Worked example: the maximum atomic spin moments of crystals that contain copper

Here we look at 12 crystals that contain copper. Their maximum atomic spin moments, as listed below, are results of calculations with r2SCAN, performed in VASP. All structures had been relaxed beforehand, using PBE+U. The column of mean atomic masses requires no calculation of this kind, since it is determined by the formula alone.

```
crystal	structure	mean atomic mass (u)	max. spin moment of an atom (μB)
FeCu6O4	P4_2/nmc	45.56	3.6
MnCuSbO4	Pnma	43.46	4.5
Sr3VCuO6	R-3c	43.03	0.0
Cs2VCu3F12	C2/m	40.85	1.0
V2MnCu3O6	C2/m	36.95	4.0
Mn3CoCuO6	R-3c	34.84	4.4
Ca2Ni2CuO5	Cmmm	34.11	1.4
CaMnCuF6	P-31c	30.28	4.5
FeCuSiO4	Pnma	30.21	3.8
NaMnCuF6	P4_2nm	28.38	3.8
Na3VCuO4	Cmcm	27.49	0.6
Li3V4CuO12	C2	24.01	0.0
```

- Compare MnCuSbO4 with Sr3VCuO6. With a mean atomic mass of 43.46 u and 43.03 u respectively, they are very close in this respect, whereas the maximum atomic spin moment is 4.5 μB for MnCuSbO4 and 0.0 μB for Sr3VCuO6.
- Knowing the mean atomic mass of a crystal in this table does not allow a reliable guess at its maximum atomic spin moment.
- The 5 crystals that contain manganese have a mean maximum atomic spin moment of 4.2 μB, while the others have a mean of 1.5 μB.